### Crystals that contain oxygen: band gap and effective electron mass

This table covers 7 crystals that contain oxygen. Its columns give the band gap and effective electron mass, computed with LDA+U using GPAW 26.7.0. One point on the geometry. The structures come from an earlier relaxation with PBEsol. The mean atomic mass is given by the composition. The calculations do not produce it.

| crystal | structure | band gap (eV) | mean atomic mass (u) | electron mass (mₑ) |
|---|---|---|---|---|
| HfGeO4 | P-4m2 | 1.0 | 53 | 0.249 |
| MnGa2O4 | spinel | 1.8 | 37 | 0.268 |
| MnAl2O4 | spinel | 3.2 | 25 | 0.372 |
| Ba2AuClO2 | R-3m | 2.2 | 90 | 0.660 |
| K2Li8NbSbO10 | P1 | 3.6 | 23 | 0.836 |
| TaSbO5 | I4mm | 1.8 | 55 | 0.945 |
| Lu2VAsO8 | I-4m2 | 3.6 | 50 | 2.110 |

The band gap and the effective electron mass tend to move together. A larger band gap usually comes with a larger effective electron mass. There can be exceptions. Not every pair follows this. For MnAl2O4, the band gap is 3.2 eV, above the 1.8 eV of TaSbO5. But the effective electron mass of MnAl2O4 is 0.372 mₑ, which is smaller than the 0.945 mₑ of TaSbO5. Lu2VAsO8 has the largest effective electron mass here, 2.110 mₑ. HfGeO4 has the smallest, 0.249 mₑ.

These numbers do not show which crystals can actually be made. A few of them exist only on paper.